Here we have 7 films with (010) faces. Their band gap, ionisation energy and surface energy were computed with PBE, using CP2K.

\begin{tabular}{lrrrrr}
\hline
crystal & crystal structure & film & band gap (eV) & ionisation energy (eV) & surface energy (J/m²) \\
\hline
SiGeO4(010) & Cc & 13.3 Å & 2.556 & 7.511 & 1.1 \\
YScAlInN4(010) & Cm & 8.8 Å & 1.343 & 4.149 & 1.1 \\
SnSiO4(010) & Cmmm & 13.0 Å & 1.386 & 7.251 & 1.0 \\
GeSnO4(010) & P2\_1/c & 4.7 Å & 1.841 & 8.354 & 0.9 \\
Zn2CdO3(010) & Imm2 & 10.2 Å & 0.830 & 6.126 & 0.8 \\
TiO2(010) & Pnma & 3.7 Å & 3.374 & 7.896 & 0.3 \\
Ge5Te4S(010) & Cm & 8.3 Å & 0.875 & 4.807 & 0.2 \\
\hline
\end{tabular}

- As a rule, crystals with a larger band gap here also have a higher ionisation energy, though not every pair follows it.
- The tendency does not hold for YScAlInN4(010) compared with Zn2CdO3(010). Although the band gap of YScAlInN4(010) is larger, at 1.343 eV against 0.830 eV, its ionisation energy of 4.149 eV is lower than the 6.126 eV of Zn2CdO3(010).
- Looking at the band gap, TiO2(010) sits at the top with 3.374 eV, while Zn2CdO3(010) is at the bottom with 0.830 eV.